## Density, volume per atom and Fermi velocity of crystals of space group I4/mmm: calculated values

Below are 9 crystals of space group I4/mmm. Their density, volume per atom and Fermi velocity were computed at the PBE+rVV10L level with VASP 6.6.1.

| crystal | density (g/cm³) | volume per atom (Å³) | mean Fermi velocity (×10⁵ m/s) |
|---|---|---|---|
| NbGa3 | 7.889 | 15.90 | 3.4 |
| TaAl3 | 6.853 | 15.86 | 3.4 |
| NbPd3 | 11.117 | 15.39 | 4.5 |
| WGe2 | 11.847 | 15.38 | 4.5 |
| MoN | 7.794 | 11.71 | 4.7 |
| Hf2Au | 15.086 | 20.32 | 4.9 |
| ScCu2 | 6.306 | 15.10 | 5.0 |
| WAs2 | 10.096 | 18.29 | 5.3 |
| GaIn2 | 6.912 | 23.97 | 11.1 |

We look for a trend between the volume per atom and the density. This table shows none. We use one relation throughout. The density equals the mean atomic mass over the volume per atom. For mass in u and volume in Å³, a factor of 1.6605 converts the result to g/cm³.

Look at the column for the density. Its largest entry, 15.086 g/cm³, is that of Hf2Au. Its smallest entry, 6.306 g/cm³, is that of ScCu2. Two crystals can match in the volume per atom and still differ in the density. For NbPd3 and ScCu2 the volumes per atom are 15.39 Å³ and 15.10 Å³. The densities are 11.117 g/cm³ and 6.306 g/cm³.